## Calculated ionisation energy and electron affinity of films that contain indium

The table below lists the ionisation energy and electron affinity of 8 films that contain indium, as they were calculated with r2SCAN+rVV10 in the unnamed code. All structures used here had first been relaxed with r2SCAN.

<table>
<tr><th>crystal</th><th>crystal structure</th><th>film</th><th>ionisation energy (eV)</th><th>electron affinity (eV)</th></tr>
<tr><td>AlGa2InSb4(11-20)</td><td>R3m</td><td>11.0 Å</td><td>4.84</td><td>4.05</td></tr>
<tr><td>In3P2N(11-20)</td><td>P3m1</td><td>7.9 Å</td><td>5.42</td><td>4.49</td></tr>
<tr><td>GaIn3P4(010)</td><td>Cm</td><td>8.2 Å</td><td>5.51</td><td>3.91</td></tr>
<tr><td>Al2In3As5(11-20)</td><td>R3m</td><td>4.2 Å</td><td>5.58</td><td>3.56</td></tr>
<tr><td>Al2GaIn2As5(11-20)</td><td>R3m</td><td>4.1 Å</td><td>5.62</td><td>3.60</td></tr>
<tr><td>GaInAg2Se4(100)</td><td>I-4</td><td>15.0 Å</td><td>5.90</td><td>5.25</td></tr>
<tr><td>AlInP2(11-20)</td><td>R3m</td><td>4.0 Å</td><td>5.98</td><td>3.60</td></tr>
<tr><td>CrIn2TeO8(010)</td><td>Cmmm</td><td>10.3 Å</td><td>6.67</td><td>6.63</td></tr>
</table>

Among the crystals of the table, CrIn2TeO8(010) had the highest ionisation energy, at 6.67 eV, and AlGa2InSb4(11-20) the lowest, at 4.84 eV. No clear relation between the ionisation energy and the electron affinity appeared in this table. The 4 crystals that contain gallium had a mean ionisation energy of 5.47 eV, the others one of 5.91 eV.